# Results for sheets that contain tellurium: effective electron mass and mean nearest-neighbour distance

For 7 sheets that contain tellurium, the effective electron mass and mean nearest-neighbour distance were calculated with PBE+D3(BJ) using VASP. The results are tabulated below.

| crystal | form | electron mass (mₑ) | mean nearest-neighbour distance (Å) |
|---|---|---|---|
| In2TeSe | 3 layers | 0.126 | 2.76 |
| GaTe | 2 layers | 0.270 | 2.56 |
| Ga6Te3Se2S | single layer | 0.304 | 2.50 |
| GaIn5Te2Se4 | 2 layers | 0.142 | 2.66 |
| MoTeSe | 4 layers | 0.573 | 2.60 |
| W2TeSe3 | 2 layers | 0.614 | 2.57 |
| GaInTe2 | 2 layers | 0.254 | 2.65 |

The mean nearest-neighbour distance mostly fell as the effective electron mass rose across the table. Against this, MoTeSe had a larger effective electron mass than GaTe (0.573 mₑ and 0.270 mₑ), while its mean nearest-neighbour distance was larger (2.60 Å and 2.56 Å). Across the table, the mean nearest-neighbour distance ranged from 2.50 Å for Ga6Te3Se2S to 2.76 Å for In2TeSe.